**Calculated longitudinal speed of sound, Poisson's ratio, transverse speed of sound and elastic constant C44 of crystals of two elements**

The longitudinal speed of sound, Poisson's ratio, transverse speed of sound and elastic constant C44 of 13 crystals of two elements were obtained from PBE+D4 calculations run in CP2K, and the results are tabulated here.

```
crystal	structure	longitudinal speed of sound (km/s)	Poisson's ratio	transverse speed of sound (km/s)	C44 (GPa)
CuSe	zinc blende	3.942	0.4426	1.27	15.1
CuCl	wurtzite	3.930	0.4102	1.53	9.9
CdSe	zinc blende	3.546	0.3742	1.59	20.6
CdS	zinc blende	4.104	0.3726	1.85	24.6
CdTe	zinc blende	3.151	0.3570	1.49	18.1
CuI	wurtzite	3.337	0.3506	1.60	12.4
AlSb	zinc blende	4.717	0.2644	2.67	38.5
Li2Te	antifluorite	3.914	0.2179	2.35	22.5
MgH2	rutile	8.026	0.1977	4.93	37.8
Li2Se	antifluorite	5.028	0.1939	3.10	30.2
Li2S	antifluorite	7.296	0.1821	4.55	36.0
Li2O	antifluorite	9.315	0.1622	5.92	59.3
BP	wurtzite	11.435	0.1220	7.50	140.3
```

Of the crystals in the table, BP had the highest elastic constant C44, at 140.3 GPa, and CuCl the lowest, at 9.9 GPa. Crystals with a higher transverse speed of sound mostly had a higher elastic constant C44 as well.

The tendency did not hold for CuCl and CuSe. CuCl had a transverse speed of sound of 1.53 km/s and an elastic constant C44 of 9.9 GPa, while CuSe had 1.27 km/s and 15.1 GPa, so the higher transverse speed of sound came with the lower elastic constant C44. Another exception concerned CuI and CdTe. Although CuI had the higher transverse speed of sound, at 1.60 km/s against 1.49 km/s, its elastic constant C44 was lower, at 12.4 GPa against 18.1 GPa for CdTe. For CdS 24.6 GPa, CdSe 20.6 GPa, CdTe 18.1 GPa, where only one element moved down its group, the elastic constant C44 decreased step by step.